For each of 17 single layers, we calculated the mean nearest-neighbour distance and band gap with PBEsol, using VASP, and the results are collected in the table below.

```
crystal        mean nearest-neighbour distance (Å)  band gap (eV)
LiS4Br                                       2.152           0.00
ZrTiTe4                                      2.786           0.00
Hf4MoSe10                                    2.613           0.00
SrHfSe6                                      2.771           0.00
HfPt3Te2Se3S3                                2.478           0.23
ScBCO                                        1.822           0.39
Bi2Sb2Te5S                                   2.964           0.61
GeSn3Se3S5                                   2.538           0.62
Sn3Se5S                                      2.653           0.83
Pt3Te2Se4                                    2.536           1.09
ScInSe3                                      2.659           1.24
Mo4Te3Se4S                                   2.522           1.36
MgGe4SnO6                                    2.018           2.35
MgCdICl3                                     2.589           3.25
LiBrO4                                       1.703           3.36
Sb2AsPO8                                     1.691           3.42
Ba3SrI4F4                                    2.866           4.10
```

There is no obvious tendency connecting band gap and mean nearest-neighbour distance in this table, so one cannot be used to guess the other. Averaged over the 3 crystals that contain hafnium, the band gap is 0.08 eV. For the remaining crystals the average is 1.62 eV.